Below are 12 films that contain indium with their ionisation energy and electron affinity. All values were calculated with r2SCAN using VASP 6.6.1. These calculations start from structures that were relaxed with PBEsol beforehand.

| crystal | crystal structure | film | ionisation energy (eV) | electron affinity (eV) |
|---|---|---|---|---|
| ScInSO(11-20) | – | 7 Å, O at the surface | 4.643 | 3.1 |
| TaInO4(010) | P2/c | 5.8 Å | 7.457 | 4.0 |
| GaInSbAs(11-20) | P3m1 | 8.6 Å | 5.053 | 3.8 |
| In3SbAs2(11-20) | P3m1 | 8.8 Å | 4.998 | 3.9 |
| Ga4InSbAs4(11-20) | R3m | 6.2 Å | 5.085 | 4.7 |
| InBP2(11-20) | R3m | 7.3 Å | 5.156 | 4.4 |
| GaIn4Sb3As2(11-20) | R3m | 8.9 Å | 4.889 | 3.8 |
| ScInTeS(11-20) | – | 7 Å, Te at the surface | 4.841 | 3.9 |
| ScGaInN3(11-20) | P3m1 | 6.3 Å | 4.616 | 4.5 |
| AlInCu2O4(11-20) | R-3m | 6.1 Å | 4.617 | 4.1 |
| In2SbAs(010) | Cm | 6.7 Å | 4.918 | 4.5 |
| InSb(10-10) | wurtzite | 8.0 Å | 4.769 | 3.8 |

Ga4InSbAs4(11-20) comes out on top for electron affinity with 4.7 eV, while ScInSO(11-20) sits at the bottom with 3.1 eV. In this table, the electron affinity and the ionisation energy don't seem to be related in any clear way. The 3 crystals that contain oxygen have a mean electron affinity of 3.7 eV, the others one of 4.1 eV.